Crystals of space group R3: density and Debye temperature

We look at the density and Debye temperature of 8 crystals of space group R3. The numbers are calculated, not measured. The method is LDA, and the program is CP2K 2026.2.

| crystal | density (g/cm³) | elastic Debye temperature (K) |
|---|---|---|
| Cd2BiSbO6 | 8.013 | 311 |
| Al2GaInS6 | 3.970 | 426 |
| CdBiO3 | 8.661 | 284 |
| Mg2TiSiO6 | 3.932 | 822 |
| TiCd2SnO6 | 6.710 | 399 |
| Si3Ge3N8 | 4.848 | 799 |
| Al3GaO6 | 4.755 | 888 |
| ScGaIn2O6 | 6.387 | 504 |

The Debye temperature is highest for Al3GaO6 (888 K). It is lowest for CdBiO3 (284 K). Look at the Debye temperature and the density side by side. Where the Debye temperature is higher, the density is mostly lower. Si3Ge3N8 and Al2GaInS6 do not fit the tendency. Si3Ge3N8 has a higher Debye temperature (799 K, against 426 K for Al2GaInS6). Its density is higher all the same (4.848 g/cm³, against 3.970 g/cm³). Split the table into two groups. The 3 crystals that contain cadmium average 331 K in Debye temperature. The rest average 688 K.